**The net spin moment per atom and formation energy of selected crystals that contain tungsten, as calculated**

For 8 crystals that contain tungsten, we report the net spin moment per atom and formation energy as obtained from calculations with PBE, run in GPAW 26.7.0. Unlike the other columns, the mean atomic mass is not calculated in these runs. It is derived from the formula alone.

```
crystal	structure	net moment per atom (μB)	mean atomic mass (u)	formation energy (eV/atom)
Ta2CoW	Heusler	0.3	151.17	-0.0766
Ta4Co2WMo	P4/nmm	0.3	140.18	-0.1088
Fe3WMo2Ge2	Pmm2	0.8	86.07	0.0954
CrWO2	P-6	0.8	66.96	-0.7470
CrWO4	Immm	0.0	49.97	-2.0289
VWO4	Pc	0.2	49.80	-1.9970
Fe2WMoO8	P2	0.7	43.29	-1.7080
Ti3WO8	C2/m	0.1	37.95	-2.6994
```

The mean net spin moment per atom is 0.6 μB among the 3 crystals that contain molybdenum and 0.3 μB among the rest. As a rule, though not without exceptions, the crystals whose formation energy is higher are also those whose net spin moment per atom is larger. Set against CrWO2, Ta2CoW breaks the pattern: with −0.0766 eV/atom its formation energy is higher than the −0.7470 eV/atom of CrWO2, but with 0.3 μB its net spin moment per atom is smaller than the 0.8 μB of CrWO2.